For 19 crystals of three elements, the volume per atom, density and minimum direct gap were calculated with PBEsol, using the unnamed plane-wave code. The results are given in the table below. The mean atomic masses are obtained from the formulas, not from the calculations.

| crystal | volume per atom (Å³) | density (g/cm³) | minimum direct gap (eV) | mean atomic mass (u) |
|---|---|---|---|---|
| Si2CN4 (P2_1/m) | 9.00 | 3.27 | 2.38 | 18 |
| ScVO4 (I4_1/a) | 10.28 | 4.30 | 2.40 | 27 |
| K3VO4 (I-42m) | 19.82 | 2.43 | 3.80 | 29 |
| Sc5GaN6 (P-3m1) | 10.85 | 4.83 | 1.16 | 32 |
| YAlO3 (P6_3/mmc) | 11.67 | 4.66 | 3.94 | 33 |
| Si5PbN8 (R-3m) | 9.40 | 5.80 | 1.05 | 33 |
| Al4GaP5 (I-4) | 20.40 | 2.71 | 1.93 | 33 |
| Na5BrCl4 (I4/mmm) | 22.85 | 2.45 | 4.64 | 34 |
| AlAgO2 (P6_3/mmc) | 10.96 | 6.32 | 2.62 | 42 |
| KSbO3 (R-3) | 15.44 | 4.49 | 3.06 | 42 |
| TiWO5 (I4mm) | 17.29 | 4.28 | 0.70 | 45 |
| Nb4Ag2O11 (C2/m) | 13.53 | 5.51 | 1.62 | 45 |
| BaTiO3 (P6_3/mmc) | 12.95 | 5.98 | 1.84 | 47 |
| KNaSe (half-Heusler) | 31.66 | 2.47 | 2.07 | 47 |
| Mg5Te4S (I-4m2) | 30.82 | 3.58 | 2.14 | 66 |
| Mg5CdTe6 (P31m) | 33.51 | 4.13 | 2.06 | 83 |
| RhAsTe (P2_13) | 19.39 | 8.72 | 0.86 | 102 |
| Mg2Cd3Te5 (I-4m2) | 33.84 | 5.02 | 1.25 | 102 |
| GeSnTe2 (R3m) | 28.56 | 6.49 | 0.31 | 112 |

The volume per atom broadly follows the mean atomic mass: where the mean atomic mass is higher, the volume per atom is mostly larger too. The tendency does not hold for every pair. For AlAgO2, the mean atomic mass is higher than for K3VO4 (42 u and 29 u), but the volume per atom is smaller (10.96 Å³ and 19.82 Å³). A further exception is BaTiO3. Its mean atomic mass of 47 u is higher than the 33 u of Al4GaP5, yet its volume per atom, 12.95 Å³, is smaller than that of Al4GaP5 (20.40 Å³). Among the crystals listed, 3 contain magnesium. Their mean volume per atom is 32.72 Å³, compared with 16.50 Å³ for the rest. The largest volume per atom in the table belongs to Mg2Cd3Te5, at 33.84 Å³, and the smallest to Si2CN4, at 9.00 Å³.